The Young's modulus and birefringence of crystals of space group R-3m

The Young's modulus and birefringence of 11 crystals of space group R-3m are listed below. They were computed with VASP, using PBE.

| crystal | Young's modulus (GPa) | birefringence, extraordinary less ordinary index |
|---|---|---|
| ZnSiN2 | 288 | 0.19 |
| Cs2Al2SO3 | 88 | 0.05 |
| YAlN2 | 227 | 0.04 |
| KYF4 | 67 | 0.01 |
| MgZnO2 | 198 | −0.01 |
| NaInF4 | 62 | −0.02 |
| ScAlN2 | 361 | −0.02 |
| ScGaN2 | 236 | −0.06 |
| AlAgO2 | 162 | −0.09 |
| AlCuO2 | 205 | −0.31 |
| AlAuO2 | 190 | −0.61 |

The birefringence of ZnSiN2 is 0.19, the highest in the table. The birefringence of AlAuO2 is -0.61, the lowest. No clear link between the birefringence and the Young's modulus can be seen here. Consider AlCuO2 -0.31, AlAgO2 -0.09, AlAuO2 -0.61. Only one element changes, going down its group. The birefringence shows no steady trend.